Below are 6 sheets that contain germanium with their band gap and net spin moment per atom. We computed them with rev-vdW-DF2, using VASP 6.6.1.

<table>
<tr><th>crystal</th><th>form</th><th>band gap (eV)</th><th>net moment per atom (μB)</th></tr>
<tr><td>MnGeCl6</td><td>single layer</td><td>0.802</td><td>0.625</td></tr>
<tr><td>MnGe2Se4</td><td>single layer</td><td>0.000</td><td>0.402</td></tr>
<tr><td>CrGeTe3</td><td>2 layers</td><td>0.279</td><td>0.600</td></tr>
<tr><td>MnGeP2Se6</td><td>2 layers</td><td>0.549</td><td>0.500</td></tr>
<tr><td>MnGe2S4</td><td>single layer</td><td>0.000</td><td>0.385</td></tr>
<tr><td>MnGe2Te4</td><td>single layer</td><td>0.000</td><td>0.405</td></tr>
</table>

Crystals with a larger net spin moment per atom mostly have a larger band gap as well. CrGeTe3 and MnGeP2Se6 break the trend. With 0.600 μB, the net spin moment per atom of CrGeTe3 is larger than the 0.500 μB of MnGeP2Se6. The band gap of CrGeTe3 is smaller, though: 0.279 eV against 0.549 eV. The largest net spin moment per atom is found for MnGeCl6 (0.625 μB), the smallest net spin moment per atom for MnGe2S4 (0.385 μB).